# Calculated net spin moment per atom and volume per atom for crystals of space group P2_1/c

This file covers 8 crystals of space group P2_1/c. Their net spin moment per atom and volume per atom are results of calculations with PBE in VASP 6.6.1, not measured values. Mean atomic masses are included for reference. They follow from the formula of each crystal.

```
crystal     net moment per atom (μB)  mean atomic mass (u)  volume per atom (Å³)
CsV2AuPt                        0.00                 125.4                 27.01
Mn3As2P10                       0.20                  41.6                 15.59
Na2CuGe2O6                      0.09                  31.9                 14.91
MnSe2O6                         0.33                  34.3                 14.57
Na2CuSi2O6                      0.09                  23.8                 13.49
CoPd4C                          0.21                  82.8                 13.41
Na2CuC2O6                       0.09                  20.9                 12.21
TaFeO4                          0.00                  50.1                 11.39
```

No systematic connection between the net spin moment per atom and the mean atomic mass is apparent in these data.